Here are 9 films that contain bismuth. For each one the table gives the electron affinity, ionisation energy and band gap. These are calculated values, from PBE0@PBE runs in GPAW. The structures were relaxed beforehand with PBEsol.

```
crystal,crystal structure,film,electron affinity (eV),ionisation energy (eV),band gap (eV)
BiSbTe2S(010),Pm,14.7 Å,3.937,5.4,1.51
CaMg2Bi2(0001),P-3m1,15.2 Å,2.596,4.4,1.81
TlBiTeSe(11-20),R3m,8.7 Å,3.256,5.2,1.94
LiBiO3(11-20),R-3c,10.8 Å,7.146,9.1,1.95
NaBiTe2(11-20),R3m,7.9 Å,3.496,5.7,2.21
BiS2(001),C2/m,22.0 Å,3.287,5.6,2.32
TlBiS2(11-20),R-3m,8.2 Å,2.780,5.5,2.70
Bi2SeO2(101),I4/mmm,11.1 Å,2.730,5.5,2.77
AgBiSCl2(100),Cmcm,6.0 Å,3.645,7.3,3.69
```

Here electron affinity and ionisation energy mostly rise together. A larger electron affinity usually comes with a higher ionisation energy. BiSbTe2S(010) is an exception. Its electron affinity is larger than that of BiS2(001) (3.937 eV against 3.287 eV). Yet its ionisation energy is lower: 5.4 eV against 5.6 eV. Likewise, compare TlBiTeSe(11-20) with Bi2SeO2(101). With 3.256 eV, TlBiTeSe(11-20) has the larger electron affinity, while Bi2SeO2(101) has 2.730 eV. Still, the ionisation energy of TlBiTeSe(11-20) is lower: 5.2 eV, whereas Bi2SeO2(101) has 5.5 eV. LiBiO3(11-20) has the largest electron affinity in the table, at 7.146 eV. CaMg2Bi2(0001) has the smallest electron affinity, at 2.596 eV.